**Data on crystals of the CsCl type: Drude plasma energy, elastic constant C11 and Debye temperature**

This table collects the calculated Drude plasma energy, elastic constant C11 and Debye temperature of 7 crystals of the CsCl type. All values come from PW91 calculations carried out in VASP.

```
crystal	Drude plasma energy (eV)	C11 (GPa)	elastic Debye temperature (K)
TaNb	8.864	256.7	246
GaRu	7.317	294.7	409
TiRu	4.772	413.7	482
AlNi	7.175	205.3	503
AlRu	7.676	316.8	509
AlFe	5.711	260.2	603
AlCo	3.992	280.2	612
```

The highest elastic constant C11 in the table belongs to TiRu, at 413.7 GPa, and the lowest to AlNi, at 205.3 GPa. Within this set of crystals, the Drude plasma energy cannot be read off from the elastic constant C11.

The elastic constant C11 of TaNb, 256.7 GPa, is close to that of AlFe, 260.2 GPa. Their Drude plasma energies, however, are 8.864 eV and 5.711 eV. Of the crystals listed, 3 contain ruthenium. Their mean elastic constant C11 is 341.7 GPa, compared with 250.6 GPa for the others.